**Crystals of three elements and their net spin moment per atom, density and volume per atom**

We look at the net spin moment per atom, density and volume per atom of 11 crystals of three elements. The numbers are calculated, not measured. The method is HSE12, and the program is the unnamed code.

| crystal | structure | net moment per atom (μB) | density (g/cm³) | volume per atom (Å³) |
|---|---|---|---|---|
| Mg2VO3 | C2/m | 0.000 | 4.322 | 9.45 |
| Ti3WO8 | Immm | 0.167 | 5.988 | 10.53 |
| Ir3WO8 | Immm | 0.083 | 11.439 | 10.75 |
| Fe2PtSi | F-43m | 1.500 | 10.815 | 12.85 |
| GaFe2Pt | F-43m | 1.540 | 11.493 | 13.60 |
| CoNiPt2 | P4/mmm | 1.115 | 15.271 | 13.80 |
| TiAlCu2 | P4/mmm | 0.265 | 6.069 | 13.81 |
| Al2CoPd6 | Cm | 0.317 | 9.567 | 14.49 |
| Fe2PtSn | F-43m | 1.555 | 11.595 | 15.23 |
| Fe2PtPb | F-43m | 1.566 | 13.217 | 16.14 |
| TiAlAg2 | P4/mmm | 0.344 | 7.160 | 16.85 |

The range of the net spin moment per atom runs from 0.000 μB for Mg2VO3 to 1.566 μB for Fe2PtPb. A higher density usually means a larger net spin moment per atom in this table. The link is a tendency, not an exact one. Ir3WO8 and TiAlAg2 do not fit the tendency. Ir3WO8 has a higher density (11.439 g/cm³, against 7.160 g/cm³ for TiAlAg2). Its net spin moment per atom is smaller all the same (0.083 μB, against 0.344 μB).